Outward shift of the neighbours, defect formation energy and maximum shift of a host atom for a set of point defects in crystals that contain tin

The data cover 12 point defects in crystals that contain tin. For each one the table gives the outward shift of the neighbours, defect formation energy and maximum shift of a host atom. We calculated them with PET-OMat-S, using UPET.

| crystal | crystal structure | defect | mean outward shift of neighbours (Å) | defect formation energy (eV) | max. shift of a host atom (Å) |
|---|---|---|---|---|---|
| Si5Sn3 | P1 | Si-on-Sn antisite (next to 1 Si and 3 Sn), cell of 32 atoms | -0.188 | 0.154 | 0.20 |
| Si5Sn | P31m | Si-on-Sn antisite, cell of 36 atoms | -0.172 | 0.183 | 0.19 |
| CoCuSn2 | P-3m1 | Co vacancy, cell of 35 atoms | -0.013 | 0.310 | 0.06 |
| Ag2AuSn | P4/mmm | Sn vacancy, cell of 31 atoms | -0.066 | 0.736 | 0.07 |
| Li2AgSn | F-43m | Ag vacancy, cell of 31 atoms | -0.094 | 1.002 | 0.12 |
| Si3Ge4Sn | Pm | Ge vacancy (next to 2 Ge and 2 Sn), cell of 31 atoms | -0.412 | 1.037 | 0.56 |
| Si4Ge3Sn2C3 | P3m1 | Sn-on-Ge antisite (site 2 of 3), cell of 36 atoms | 0.127 | 1.087 | 0.15 |
| Ge11Sn5 | Pmm2 | Ge vacancy (site 4 of 7), cell of 31 atoms | -0.467 | 1.511 | 0.84 |
| ZrSnSe4 | Imma | Se-on-Sn antisite, cell of 24 atoms | -0.080 | 1.534 | 0.16 |
| Si2Ge3Sn | P3m1 | Si vacancy (site 2 of 2), cell of 23 atoms | -0.195 | 2.118 | 0.40 |
| Si3GeSn2N8 | Pm | N vacancy (site 3 of 8), cell of 27 atoms | 0.036 | 2.974 | 0.24 |
| Hf2SiSnO8 | I-4m2 | Sn-on-Hf antisite (4-fold site), cell of 48 atoms | -0.028 | 6.156 | 0.11 |

The largest maximum shift of a host atom belongs to the Ge vacancy in Ge11Sn5 (0.84 Å). The smallest maximum shift of a host atom belongs to the Co vacancy in CoCuSn2 (0.06 Å). Crystals with a larger maximum shift of a host atom mostly have a smaller outward shift of the neighbours. There are exceptions. The trend does not hold for the N vacancy in Si3GeSn2N8 and the Ag vacancy in Li2AgSn. Maximum shift of a host atom: 0.24 Å for the N vacancy in Si3GeSn2N8, 0.12 Å for the Ag vacancy in Li2AgSn. Outward shift of the neighbours: 0.036 Å for the N vacancy in Si3GeSn2N8, -0.094 Å for the Ag vacancy in Li2AgSn. So the N vacancy in Si3GeSn2N8 has the larger maximum shift of a host atom, but its outward shift of the neighbours is larger. For the 5 crystals that contain germanium, the maximum shift of a host atom averages 0.44 Å. For the remaining crystals it averages 0.13 Å. Defect energies refer to neutral defects. Any atom added or removed comes from or goes to its pure element.